# A table of formation energy, band gap and effective electron mass for crystals of space group P6_3mc

Using Quantum ESPRESSO at the PBE level, the formation energy, band gap and effective electron mass were worked out for 9 crystals of space group P6_3mc, as the table shows.

<table>
<tr><th>crystal</th><th>formation energy (eV/atom)</th><th>band gap (eV)</th><th>electron mass (mₑ)</th></tr>
<tr><td>VAlO4</td><td>−2.65</td><td>3.3</td><td>3.0</td></tr>
<tr><td>Sr3GaPO7</td><td>−2.55</td><td>3.1</td><td>0.5</td></tr>
<tr><td>CaHClO</td><td>−2.15</td><td>5.3</td><td>0.4</td></tr>
<tr><td>MgZn2O3</td><td>−1.82</td><td>1.4</td><td>0.2</td></tr>
<tr><td>GaPb3PO7</td><td>−1.56</td><td>2.6</td><td>0.6</td></tr>
<tr><td>CdHClO</td><td>−1.10</td><td>2.4</td><td>0.3</td></tr>
<tr><td>AlNO4</td><td>−0.74</td><td>4.3</td><td>0.7</td></tr>
<tr><td>SiSnC2</td><td>0.41</td><td>1.1</td><td>0.3</td></tr>
<tr><td>SiPbC2</td><td>0.85</td><td>0.4</td><td>0.3</td></tr>
</table>

No crystal in the table exceeded the band gap of CaHClO, which came to 5.3 eV, and none fell below the 0.4 eV of SiPbC2. Crystals with a larger effective electron mass mostly had a larger band gap as well. A counterexample came from VAlO4 and CaHClO: with 3.0 mₑ the effective electron mass of VAlO4 was larger than the 0.4 mₑ of CaHClO, but its band gap of 3.3 eV was smaller than 5.3 eV. The comparison of SiPbC2 with MgZn2O3 turned up a further case. The effective electron mass of SiPbC2 was larger (0.3 mₑ versus 0.2 mₑ), and yet the band gap of SiPbC2 was smaller (0.4 eV versus 1.4 eV).